## Calculated elastic constant C12, elastic constant C13 and elastic constant C44 of crystals of space group R-3m

The following table contains elastic constant C12, elastic constant C13 and elastic constant C44 for 12 crystals of space group R-3m. The values were calculated with MACE 0.3.16 at the MACE-MPA-0 level. The mean atomic mass given in the table is derived from the formula, not from the calculations.

```
crystal,C12 (GPa),C13 (GPa),C44 (GPa),mean atomic mass (u)
YSc2AlN4,121.78,86.26,123.38,32.7
CaZnO2,112.56,79.93,47.45,34.4
Mg2GaIn3O8,93.68,80.68,53.10,42.2
KSbO2,67.80,38.61,27.37,48.2
Zr2Hf2GeO10,157.37,197.78,165.18,51.5
ScIn3Cd2O8,99.50,87.15,39.45,53.0
Nb2CO,138.45,162.49,27.72,53.5
YInN2,99.22,70.69,61.38,57.9
TiTaSi2,48.93,100.99,127.24,71.2
Hf2Al3Rh,84.86,90.19,88.37,90.1
GeSn,33.78,38.17,15.42,95.7
LiSbTe2,16.96,16.23,16.30,96.0
```

Of all entries, the elastic constant C13 is highest for Zr2Hf2GeO10 (197.78 GPa) and lowest for LiSbTe2 (16.23 GPa). Where the elastic constant C13 is higher, the elastic constant C44 is, as a rule, higher too.

This tendency is not followed by Nb2CO and YSc2AlN4. Although Nb2CO has the higher elastic constant C13 (162.49 GPa against 86.26 GPa), its elastic constant C44 is lower (27.72 GPa against 123.38 GPa). Although YSc2AlN4 and ScIn3Cd2O8 have almost equal elastic constants C13, 86.26 GPa and 87.15 GPa, their elastic constants C44 are clearly different, at 123.38 GPa and 39.45 GPa.

Whether each of these crystals can actually be made is not shown by such calculations, and some are known only on paper.